# Effective hole mass and minimum direct gap computed for crystals of space group Cmcm

What follows are calculated effective hole mass and minimum direct gap for 9 crystals of space group Cmcm. I did the calculations in CP2K at the PBE level.

\begin{tabular}{lrr}
\hline
crystal & hole mass (mₑ) & minimum direct gap (eV) \\
\hline
KLiZrS3 & 0.483 & 1.6 \\
Hf3N2O3 & 0.998 & 3.6 \\
CsCu2I3 & 1.783 & 1.8 \\
La3NbO7 & 2.049 & 3.0 \\
LiMgF3 & 2.211 & 7.1 \\
LiZnF3 & 2.288 & 4.5 \\
MgGe2O5 & 2.300 & 2.1 \\
Lu3NbO7 & 2.896 & 2.7 \\
CsCu2Br3 & 3.429 & 1.5 \\
\hline
\end{tabular}

CsCu2Br3 comes out on top in effective hole mass at 3.429 mₑ, while KLiZrS3 sits at the bottom with 0.483 mₑ. In this table, minimum direct gap does not follow effective hole mass in any consistent direction. With an effective hole mass of 2.288 mₑ, LiZnF3 is close to MgGe2O5 at 2.300 mₑ. Their minimum direct gaps, though, are 4.5 eV and 2.1 eV.